Table of density, maximum zone-centre phonon frequency without LO shift and minimum optical phonon frequency for crystals that contain germanium

The following table holds calculated values. It gives the density, maximum zone-centre phonon frequency without LO shift and minimum optical phonon frequency for 12 crystals that contain germanium. The calculations used PET-OMAD-S in UPET. The mean atomic mass is not a result of the calculations. It follows from the formula of each crystal.

<table>
<tr><th>crystal</th><th>density (g/cm³)</th><th>mean atomic mass (u)</th><th>max. phonon at Γ, no LO shift (cm⁻¹)</th><th>min. optical phonon at Γ (cm⁻¹)</th></tr>
<tr><td>PdIrGe2 (Pmc2_1)</td><td>11.8</td><td>111</td><td>252.0</td><td>77.5</td></tr>
<tr><td>GeSb2Se4 (I-4m2)</td><td>5.9</td><td>90</td><td>148.3</td><td>-108.4</td></tr>
<tr><td>TiNbSiGe (Cmm2)</td><td>6.5</td><td>60</td><td>388.3</td><td>-30.1</td></tr>
<tr><td>Ir6Si2Ge (P-6)</td><td>16.8</td><td>142</td><td>413.6</td><td>-70.1</td></tr>
<tr><td>TaGeP2Cl (Ima2)</td><td>5.5</td><td>70</td><td>481.2</td><td>-150.3</td></tr>
<tr><td>Si3Ge3N8 (P-6)</td><td>4.3</td><td>30</td><td>968.9</td><td>86.0</td></tr>
<tr><td>GeSn (C2/m)</td><td>7.1</td><td>96</td><td>159.2</td><td>48.3</td></tr>
<tr><td>SiGe (wurtzite)</td><td>3.9</td><td>50</td><td>400.2</td><td>68.8</td></tr>
<tr><td>MoGeC2 (P3m1)</td><td>6.5</td><td>48</td><td>705.0</td><td>51.2</td></tr>
<tr><td>Hf2SiGeTe8 (Pmmm)</td><td>6.8</td><td>123</td><td>221.0</td><td>-56.2</td></tr>
<tr><td>Ge7C (P3m1)</td><td>5.4</td><td>65</td><td>610.3</td><td>47.3</td></tr>
<tr><td>GeC (P6_3mc)</td><td>5.9</td><td>42</td><td>762.4</td><td>115.0</td></tr>
</table>

Where the mean atomic mass is higher, the maximum zone-centre phonon frequency without LO shift is usually lower. Ir6Si2Ge and GeSb2Se4 form an exception. Ir6Si2Ge has the higher mean atomic mass of the two, with 142 u against 90 u. Its maximum zone-centre phonon frequency without LO shift, however, is higher, with 413.6 cm⁻¹ against 148.3 cm⁻¹.

Read the negative values in this table as imaginary frequencies. A structure with an imaginary frequency is not stable in the form given here.